# Crystals that contain fluorine: calculated effective electron mass and volume per atom

For 9 crystals that contain fluorine, the effective electron mass and volume per atom were calculated with LDA using GPAW, and the values are given below.

| crystal | electron mass (mₑ) | volume per atom (Å³) |
|---|---|---|
| BiTeF (P6_3mc) | 0.252 | 25.36 |
| Cs2TlBiF6 (Fm-3m) | 0.412 | 21.58 |
| BaIF (P4/nmm) | 0.439 | 26.78 |
| RbMgF3 (cubic perovskite) | 0.455 | 12.64 |
| SrF2 (fluorite) | 0.502 | 15.10 |
| BaClF (P4/nmm) | 0.512 | 21.74 |
| NaInF4 (R-3m) | 0.524 | 11.98 |
| NaTlF4 (R-3m) | 0.551 | 12.74 |
| RbNiF3 (cubic perovskite) | 2.213 | 12.39 |

Crystals with a larger effective electron mass tend to have a smaller volume per atom. Against the trend, a larger effective electron mass is found for BaClF than for RbMgF3 (0.512 mₑ and 0.455 mₑ), whereas the volume per atom of BaClF is larger: 21.74 Å³, compared with 12.64 Å³. The effective electron mass is nearly the same for SrF2 (0.502 mₑ) and BaClF (0.512 mₑ), but the volume per atom differs clearly: 15.10 Å³ against 21.74 Å³.